Computed surface energy, work function and density of states near the Fermi level for a set of films with (100) faces that contain germanium

I calculated the surface energy, work function and density of states near the Fermi level of 15 films with (100) faces that contain germanium with PBE, using the unnamed plane-wave code, and the values are collected below.

```
crystal,crystal structure,film,surface energy (J/m²),work function (eV),DOS within 0.2 eV of the Fermi level (states/eV per atom)
WMoSi2Ge2(100),Cmmm,7.0 Å,1.9,4.306,0.69
NbMnGe4(100),C2/m,16.8 Å,0.8,4.470,0.49
NiGe(100),Pnma,8.1 Å,1.7,4.608,0.58
GePb2(100),I-4m2,7.0 Å,0.3,4.026,0.27
LaSiGe(100),I-4m2,8.6 Å,0.9,3.142,0.50
ZrTiSi3Ge(100),C2,10.9 Å,1.5,4.002,0.50
MoSiGe(100),Pmn2_1,5.1 Å,1.9,4.570,0.64
TiNiGe2(100),Pmn2_1,9.8 Å,1.1,4.256,0.57
LuNi2Ge2(100),I4/mmm,4.0 Å,1.3,4.452,0.62
Mo2SiGe(100),P2_1,4.9 Å,1.8,4.192,0.70
CoNiSiGe(100),P2_1,13.7 Å,1.1,4.684,0.46
Ti2Si3Ge(100),C2,4.2 Å,1.5,4.223,0.63
NiPdSiGe(100),Pmn2_1,5.0 Å,1.2,4.471,0.40
YNi2Ge2(100),I4/mmm,8.1 Å,1.5,4.218,0.68
CeCu2Ge2(100),I4/mmm,4.2 Å,1.3,3.994,1.52
```

- Broadly, the density of states near the Fermi level rises with the surface energy across the table, though not in every case.
- One exception is NiGe(100): its surface energy is higher than that of CeCu2Ge2(100) (1.7 J/m² against 1.3 J/m²), yet its density of states near the Fermi level is lower (0.58 states/eV per atom against 1.52 states/eV per atom).
- The highest density of states near the Fermi level I found is that of CeCu2Ge2(100) (1.52 states/eV per atom). The lowest density of states near the Fermi level is that of GePb2(100) (0.27 states/eV per atom).